We computed the density and volume per atom of 16 crystals that contain gallium at the PBE+D3(BJ) level in CP2K 2026.2, and the table gathers the values. Unlike the calculated values, the mean atomic mass comes from the formula rather than from the calculations.

| crystal | density (g/cm³) | mean atomic mass (u) | volume per atom (Å³) |
|---|---|---|---|
| GaBPN (P-6m2) | 3.216 | 31 | 16.20 |
| AlGa2P3 (I-4m2) | 3.530 | 43 | 20.33 |
| Ga2SiGeO7 (Cm) | 4.698 | 32 | 11.32 |
| AlGa2As3 (I-4m2) | 4.704 | 65 | 23.01 |
| Ga4PN3 (Pmm2) | 4.813 | 44 | 15.18 |
| Ga2PN (Cm) | 4.883 | 46 | 15.68 |
| GaAgSeS (P3m1) | 4.961 | 72 | 24.15 |
| GaSe (R3m) | 4.986 | 74 | 24.76 |
| AlGa2InSb4 (Cm) | 5.193 | 96 | 30.71 |
| Ga3AlN4 (Cm) | 5.343 | 37 | 11.35 |
| Ga2SbAs (P-4m2) | 5.347 | 84 | 26.09 |
| Ga3InSb2As2 (Amm2) | 5.405 | 90 | 27.55 |
| Ga2InSb3 (Imm2) | 5.512 | 103 | 31.11 |
| GaInTe3 (P6_3/mmc) | 5.864 | 113 | 32.13 |
| Ga2InB2N5 (I-4m2) | 5.900 | 35 | 9.74 |
| GaAuO2 (P4mm) | 9.379 | 75 | 13.22 |

Looking at the volume per atom, the largest value belongs to GaInTe3 (32.13 Å³) and the smallest to Ga2InB2N5 (9.74 Å³). Broadly, where the mean atomic mass is higher, the volume per atom is larger too. One departure concerns GaAuO2 and AlGa2P3. With 75 u, GaAuO2 has a higher mean atomic mass than AlGa2P3 with 43 u, but its volume per atom is smaller: 13.22 Å³ compared with 20.33 Å³. The tendency also fails for Ga3AlN4 compared with GaBPN. The mean atomic mass of Ga3AlN4 is higher (37 u against 31 u), and yet its volume per atom is smaller than that of GaBPN (11.35 Å³ against 16.20 Å³). Averaged over the 4 crystals that contain antimony, the volume per atom is 28.87 Å³. For the remaining crystals it is 18.09 Å³.